For 19 crystals of space group Immm, the volume per atom and formation energy were obtained from PBE calculations carried out with VASP, and the results are collected in the following table. The mean atomic mass is obtained from the formula, not from the computational results.

```
crystal,volume per atom (Å³),mean atomic mass (u),formation energy (eV/atom)
WSiGe2O8,9.94,40.43,-1.82
ZrHf3Se8,26.48,104.87,-1.19
ErNiGe2,17.50,92.80,-0.69
SmTm2Ga4Ni4,17.14,91.08,-0.56
Tb3Fe4Si4,16.46,73.86,-0.54
Cr3B4,7.97,28.46,-0.46
HfFeGe2,15.36,94.90,-0.45
CoNi4Si10,13.24,38.30,-0.39
Ni2RuSi6,13.94,43.00,-0.38
Pt2Mo,15.38,162.04,-0.37
Er3Zn10Co,17.27,86.75,-0.30
HgPb2Te3,33.32,166.30,-0.25
Sm6InCo2,26.73,126.09,-0.21
GaSbSe3,24.51,85.68,-0.17
HoCr6Al6,14.78,49.14,-0.11
NbW2C3,10.74,82.77,-0.07
TmFe10Re2,13.00,84.60,-0.05
NdCr2Fe10,12.90,62.05,0.04
DyMn6In6,18.70,90.85,0.06
```

As a rule, those crystals whose mean atomic mass is higher also have a volume per atom that is larger. Not every crystal fits. Pt2Mo has a higher mean atomic mass than GaSbSe3 (162.04 u against 85.68 u), but a smaller volume per atom (15.38 Å³ against 24.51 Å³).